We calculated the minimum direct gap, electron affinity and surface energy of 11 films with (010) faces that contain oxygen with PBEsol. The runs were done in GPAW 26.7.0. The table below collects the results.

```
crystal        crystal structure    film  minimum direct gap (eV)  electron affinity (eV)  surface energy (J/m²)
HfSnO4(010)               P2_1/c   7.2 Å                    2.348                   5.422                  1.397
Zn2CdO3(010)                Imm2  15.0 Å                    0.565                   5.560                  0.972
TaNbO5(010)                   Cm   3.8 Å                    2.838                   4.024                  0.607
Y2HfSiO7(010)                 Cm   4.6 Å                    3.514                   1.532                  1.315
KY2AgO4(010)                C2/m   6.8 Å                    2.643                   1.454                  0.906
AuBiO3(010)                 Ama2   6.6 Å                    1.549                   4.363                  0.650
SiO2(010)                     Cc   4.4 Å                    5.449                   2.878                  0.535
Ag2SO4(010)                 Fddd   5.7 Å                    1.510                   4.867                  0.228
ZrTiO4(010)               P2_1/m   3.8 Å                    4.119                   3.506                  0.462
Ge2N2O(010)                   Cc   8.1 Å                    1.846                   4.771                  1.477
ZrHfO4(010)                 Pmmn   5.4 Å                    2.493                   2.197                  1.839
```

- The minimum direct gap reaches its maximum of 5.449 eV for SiO2(010). Its minimum, 0.565 eV, belongs to Zn2CdO3(010).
- In most cases, the crystals with a larger minimum direct gap have a smaller electron affinity.
- SiO2(010) and KY2AgO4(010) run against this trend. SiO2(010) has the larger minimum direct gap (5.449 eV against 2.643 eV). Yet its electron affinity is larger (2.878 eV against 1.454 eV).
- The trend likewise fails for HfSnO4(010) and AuBiO3(010). With 2.348 eV against 1.549 eV, HfSnO4(010) has the larger minimum direct gap. The electron affinity of HfSnO4(010) (5.422 eV) is still larger than that of AuBiO3(010) (4.363 eV).